# Computed values of onset of strong absorption, mean nearest-neighbour distance and refractive index at 589 nm: crystals that contain tellurium

Calculations with PBEsol in VASP 6.6.1 gave the onset of strong absorption, mean nearest-neighbour distance and refractive index at 589 nm shown here for 11 crystals that contain tellurium.

| crystal | onset of absorption above 10 per μm (eV) | mean nearest-neighbour distance (Å) | refractive index at 589 nm |
|---|---|---|---|
| Mg2Zn3TeS4 (R3m) | 3.3 | 2.385 | 2.758 |
| TeO2 (P4_12_12) | 3.0 | 1.918 | 2.793 |
| Al2Te3 (I4_1md) | 2.7 | 2.606 | 3.299 |
| Bi2TeO6 (Cmce) | 2.6 | 2.073 | 2.826 |
| In2Te3 (I4_1md) | 2.1 | 2.763 | 3.538 |
| CdTe (P3_121) | 2.1 | 2.836 | 4.859 |
| CdCu2SiTe4 (I-42m) | 1.4 | 2.580 | 3.594 |
| CdCu2SiTe4 (Aem2) | 1.2 | 2.577 | 3.798 |
| CdCu2SiTe4 (I-4) | 1.2 | 2.575 | 3.846 |
| Pb3Te2Se (I4/mmm) | 1.2 | 3.107 | 5.511 |
| Ge3Te2Se (I4/mmm) | 0.6 | 2.841 | 3.323 |

Across the table, the refractive index at 589 nm ranges from 2.758 for Mg2Zn3TeS4 to 5.511 for Pb3Te2Se. The table shows a tendency for the refractive index at 589 nm to be lower in crystals whose onset of strong absorption is higher. Against the trend, CdTe, although its onset of strong absorption (2.1 eV) is higher than that of Ge3Te2Se (0.6 eV), has a refractive index at 589 nm of 4.859, which is higher than the 3.323 of Ge3Te2Se.